## Films that contain aluminium and their calculated ionisation energy and band gap

Below, ionisation energy and band gap for 18 films that contain aluminium. All of it was calculated in CP2K at the PBE+D3(BJ) level. The crystal structures were relaxed beforehand with PBE, a different method from the one used here.

| crystal | crystal structure | film | ionisation energy (eV) | band gap (eV) |
|---|---|---|---|---|
| Al3B3SbN5(11-20) | – | 9 Å, Sb at the surface | 4.6 | 1.0 |
| Al3In2Sb4As(11-20) | R3m | 4.4 Å | 5.1 | 1.4 |
| GaAlAs2(11-20) | R3m | 6.1 Å | 5.2 | 0.3 |
| Al3Ga2Sb5(010) | Cm | 8.8 Å | 4.8 | 0.8 |
| Al5P4N(100) | Imm2 | 3.7 Å | 6.0 | 2.2 |
| Ga3AlAs4(010) | Cm | 8.1 Å | 5.3 | 1.4 |
| Al3PN2(110) | Cmc2_1 | 15.1 Å | 5.8 | 2.4 |
| Al2AsP(11-20) | R3m | 9.9 Å | 5.6 | 0.9 |
| AlGaPN(11-20) | R3m | 3.5 Å | 5.9 | 2.5 |
| Al3As2P(11-20) | P3m1 | 4.0 Å | 5.9 | 2.1 |
| Al3SbAsP(010) | Imm2 | 4.1 Å | 5.1 | 1.4 |
| Al4GaAs5(11-20) | R3m | 8.1 Å | 5.3 | 1.2 |
| Al2GaAsN2(100) | P2_1 | 10.3 Å | 5.3 | 1.5 |
| AlSb(11-20) | wurtzite | 6.6 Å | 5.0 | 0.6 |
| AlIn2As3(11-20) | P3m1 | 8.5 Å | 5.0 | 1.1 |
| Al3In2As3P2(11-20) | R3m | 8.2 Å | 5.4 | 1.3 |
| Al2Ga2C3(11-20) | R-3m | 6.7 Å | 4.8 | 1.2 |
| LiAlO2(11-20) | R-3m | 8.5 Å | 5.9 | 3.5 |

Crystals with a larger band gap tend to have a higher ionisation energy as well, though not in every case. The trend fails for Al3In2Sb4As(11-20) and Al2AsP(11-20). Al3In2Sb4As(11-20) leads in band gap, 1.4 eV to 0.9 eV, and yet its ionisation energy of 5.1 eV is lower than the 5.6 eV of Al2AsP(11-20). Looking at ionisation energy, the range runs from 4.6 eV for Al3B3SbN5(11-20) up to 6.0 eV for Al5P4N(100). For the 5 crystals that contain antimony, the mean ionisation energy comes to 4.9 eV. The others average 5.5 eV.